The following table gives the calculated mean nearest-neighbour distance and formation energy of 7 crystals of space group P6_3/mcm. The calculations were carried out with r2SCAN in VASP.

```
crystal    mean nearest-neighbour distance (Å)  formation energy (eV/atom)
Zr5Bi4                                  2.9936                     -0.4027
Zr5AgSn3                                2.9314                     -0.5560
Zr5AlSn3                                2.8804                     -0.6645
Th5Sb3                                  3.1934                     -0.7874
Y5Si3                                   2.9451                     -0.8093
Zr3Ta2Si3                               2.7068                     -0.8202
Y5Sn3                                   3.1128                     -0.8935
```

The values of the mean nearest-neighbour distance are scattered without apparent order when they are set against the formation energy. When the 4 crystals that contain zirconium are taken separately, their formation energies average -0.6109 eV/atom. The other crystals average -0.8301 eV/atom.